Gap between filled and empty levels and maximum atomic spin moment of point defects in crystals that contain oxygen

The gap between filled and empty levels and maximum atomic spin moment of 14 point defects in crystals that contain oxygen in this table come from PBE+D3 calculations in VASP. The structures used here are PBEsol relaxations.

| crystal | crystal structure | defect | gap between filled and empty levels (eV) | max. spin moment of an atom (μB) |
|---|---|---|---|---|
| Ga2O3 | R-3c | Ga vacancy, cell of 39 atoms | 0.000 | 0.380 |
| ZnO | wurtzite | N-doped, cell of 36 atoms | 0.000 | 0.245 |
| KCu3O2 | R-3m | Cu vacancy, cell of 23 atoms | 0.000 | 0.119 |
| ZnCdO2 | R3m | Cd vacancy, cell of 27 atoms | 0.000 | 0.255 |
| ZnIn4CdO8 | F-43m | In vacancy, cell of 27 atoms | 0.000 | 0.406 |
| Ba2CuClO2 | R-3m | Cu vacancy, cell of 23 atoms | 0.000 | 0.150 |
| Al4SnO8 | C2/m | Al vacancy (4-fold site), cell of 38 atoms | 0.091 | 0.445 |
| Si2N2O | Cmc2_1 | Si vacancy, cell of 29 atoms | 0.186 | 0.606 |
| Si2GeO6 | C2 | Ge vacancy, cell of 35 atoms | 0.329 | 0.738 |
| SiO2 | I4_1/amd | Ag-doped, cell of 30 atoms | 0.479 | 0.367 |
| CdSeO3 | Pnma | 8.33% N | 0.573 | 0.457 |
| Si3GeO8 | C2 | Si vacancy (site 2 of 2), cell of 47 atoms | 0.672 | 0.741 |
| CdSO4 | Pmn2_1 | N-doped, cell of 24 atoms | 0.681 | 0.525 |
| SiGeO4 | P2_1 | Ge vacancy, cell of 23 atoms | 1.145 | 0.787 |

Split by whether they contain germanium, the crystals give mean gap between filled and empty levels values of 0.715 eV (3 crystals) and 0.183 eV (the rest). A larger maximum atomic spin moment is mostly found in crystals whose gap between filled and empty levels is larger. Compare Ag-doped SiO2 and the Al vacancy in Al4SnO8: the gap between filled and empty levels is larger for Ag-doped SiO2 (0.479 eV, against 0.091 eV), but the maximum atomic spin moment is smaller (0.367 μB, against 0.445 μB).